For 14 crystals of space group P6_3mc, the density and volume per atom were calculated with PBE using GPAW 26.7.0, and the results are collected in the table below. Unlike the other columns, the mean atomic mass was not calculated. It is fixed by the formula of each crystal.

| crystal | density (g/cm³) | mean atomic mass (u) | volume per atom (Å³) |
|---|---|---|---|
| ScGaAu | 9.231 | 103.9 | 18.7 |
| TaInC2 | 8.462 | 79.9 | 15.7 |
| ZrTaAlC | 8.205 | 77.8 | 15.7 |
| TaSiC2 | 7.771 | 58.3 | 12.4 |
| HfSiC2 | 7.143 | 57.6 | 13.4 |
| HgS | 7.130 | 116.3 | 27.1 |
| Ge3Pb | 6.222 | 106.3 | 28.4 |
| NbInC2 | 6.152 | 57.9 | 15.6 |
| ZnPbSeS | 6.019 | 95.9 | 26.5 |
| VInC2 | 5.549 | 47.4 | 14.2 |
| Zn2TeS | 4.904 | 72.6 | 24.6 |
| CdS | 4.633 | 72.2 | 25.9 |
| ZrSiC2 | 4.412 | 35.8 | 13.5 |
| ZrSiO4 | 2.135 | 30.6 | 23.8 |

Ge3Pb has the largest volume per atom in the table, at 28.4 Å³, whereas the smallest volume per atom belongs to TaSiC2, at 12.4 Å³. If the crystals are compared in pairs, the one with the larger volume per atom usually also has the higher mean atomic mass. Compare ZrSiO4 with TaSiC2: ZrSiO4 has the larger volume per atom (23.8 Å³ against 12.4 Å³) but the lower mean atomic mass (30.6 u against 58.3 u). CdS and ScGaAu also go against the trend. The volume per atom of CdS is larger than that of ScGaAu (25.9 Å³ and 18.7 Å³ respectively), but the mean atomic mass of CdS, at 72.2 u, is lower than the 103.9 u found for ScGaAu.